For 8 crystals of space group P-4m2, elastic constant C13, elastic constant C44, density and mean nearest-neighbour distance were calculated with SevenNet-l3i5 using SevenNet and are tabulated below.

<table>
<tr><th>crystal</th><th>C13 (GPa)</th><th>C44 (GPa)</th><th>density (g/cm³)</th><th>mean nearest-neighbour distance (Å)</th></tr>
<tr><td>Li2VSe2</td><td>22.51</td><td>13</td><td>3.514</td><td>2.55</td></tr>
<tr><td>LiInSe2</td><td>23.00</td><td>17</td><td>4.287</td><td>2.59</td></tr>
<tr><td>La2MnCoGe2</td><td>49.99</td><td>9</td><td>7.010</td><td>2.67</td></tr>
<tr><td>AlGa3As2P2</td><td>53.04</td><td>46</td><td>4.197</td><td>2.42</td></tr>
<tr><td>CaZn5O6</td><td>107.14</td><td>18</td><td>4.856</td><td>2.03</td></tr>
<tr><td>TaSiC2</td><td>153.23</td><td>36</td><td>7.806</td><td>1.97</td></tr>
<tr><td>MnFeCo3Ni3</td><td>164.12</td><td>135</td><td>8.744</td><td>2.47</td></tr>
<tr><td>NbCo3Cu3Os</td><td>166.96</td><td>50</td><td>10.870</td><td>2.56</td></tr>
</table>

The highest elastic constant C44 belongs to MnFeCo3Ni3, at 135 GPa. The lowest elastic constant C44 belongs to La2MnCoGe2, at 9 GPa. Elastic constant C44 and elastic constant C13 tend to rise together. Compared with La2MnCoGe2, Li2VSe2 has the higher elastic constant C44 (13 GPa against 9 GPa), yet its elastic constant C13 of 22.51 GPa is lower than the 49.99 GPa of La2MnCoGe2. Averaged over the 3 crystals that contain cobalt, the elastic constant C44 is 65 GPa. Over the others it is 26 GPa.